This table brings together 8 crystals of space group I4/mmm that contain nitrogen and their volume per atom, elastic constant C33 and elastic constant C12. The numbers come from PBEsol calculations run in VASP 6.6.1.

```
crystal,volume per atom (Å³),C33 (GPa),C12 (GPa)
Sr2ZnN2,18.61,183,35
KN2,17.97,118,33
ZnCd2N2,14.47,202,83
Li2GeN2,14.34,147,20
YSc2InN4,12.40,340,100
Al2InN3,9.96,344,56
HfV2CN2,9.78,754,221
Ti2MoCN2,9.63,624,267
```

If you sort the crystals by elastic constant C33, the volume per atom generally falls as you go, if not at every single step. Sr2ZnN2 goes against this: its elastic constant C33 is higher than that of KN2 (183 GPa against 118 GPa), yet its volume per atom is larger (18.61 Å³ against 17.97 Å³). No crystal here goes above the volume per atom of Sr2ZnN2, which is 18.61 Å³, or below that of Ti2MoCN2, which is 9.63 Å³.